For 6 crystals that contain lead, the table gives band gap, longitudinal speed of sound and volume per atom. The values come from revTPSS calculations that I run in VASP 6.6.1.

```
crystal                     band gap (eV)  longitudinal speed of sound (km/s)  volume per atom (Å³)
CsPbBr3 (cubic perovskite)           1.83                                2.63                42.233
PbTiO3 (cubic perovskite)            1.65                                6.31                12.324
SnPbTeS (P4/mmm)                     0.00                                3.50                29.613
HfPbO3 (cubic perovskite)            2.43                                5.41                14.056
PbZrO3 (cubic perovskite)            2.36                                5.88                14.473
PbTe (rock salt)                     0.82                                3.06                34.157
```

CsPbBr3 has the lowest longitudinal speed of sound, 2.63 km/s, and PbTiO3 the highest, 6.31 km/s. Crystals with a larger volume per atom mostly have a lower longitudinal speed of sound, though not without exception.

Compare PbZrO3 with HfPbO3. The volume per atom is 14.473 Å³ for PbZrO3 and 14.056 Å³ for HfPbO3. The longitudinal speed of sound is 5.88 km/s and 5.41 km/s. So PbZrO3 has the larger volume per atom and yet the higher longitudinal speed of sound. Averaged over the crystals that contain oxygen, 3 in all, the longitudinal speed of sound is 5.87 km/s. For the rest it is 3.06 km/s.